Below are 6 crystals of space group P4/nmm that contain bismuth with their lattice parameter a and elastic constant C11. All values were calculated with PET-MAD-S 1.6 using UPET 0.3.1.

```
crystal,a (Å),C11 (GPa)
CaCdBiF,4.374,97.3
CaMgBiF,4.392,95.3
BaCdBiF,4.647,78.1
NaMgBi,4.716,59.6
RbZnBi,4.842,40.0
CsZnBi,4.903,34.5
```

The largest lattice parameter a in the table belongs to CsZnBi, at 4.903 Å, and the smallest lattice parameter a belongs to CaCdBiF, at 4.374 Å. Here the ranking by lattice parameter a is the ranking by elastic constant C11 reversed, all the way through.